### Debye temperature and Poisson's ratio of crystals of space group P-6m2 that contain rhodium

The Debye temperature and Poisson's ratio given below for 7 crystals of space group P-6m2 that contain rhodium come from calculations with PBEsol in the unnamed code.

<table>
<tr><th>crystal</th><th>elastic Debye temperature (K)</th><th>Poisson's ratio</th></tr>
<tr><td>Cu6RhIr</td><td>269.2</td><td>0.41</td></tr>
<tr><td>Cu6PtRh</td><td>294.3</td><td>0.39</td></tr>
<tr><td>AlCu6Rh</td><td>376.2</td><td>0.35</td></tr>
<tr><td>CuRh3</td><td>422.6</td><td>0.32</td></tr>
<tr><td>TaRh6Mo</td><td>470.7</td><td>0.28</td></tr>
<tr><td>TiAl2Rh</td><td>490.9</td><td>0.27</td></tr>
<tr><td>RhRu3</td><td>537.9</td><td>0.26</td></tr>
</table>

RhRu3 stands out with the highest Debye temperature, 537.9 K, whereas the lowest value, 269.2 K, is found for Cu6RhIr. In this table the order by Debye temperature is the exact reverse of the order by Poisson's ratio. The mean Debye temperature is 340.6 K among the 4 crystals that contain copper and 499.8 K among those that do not.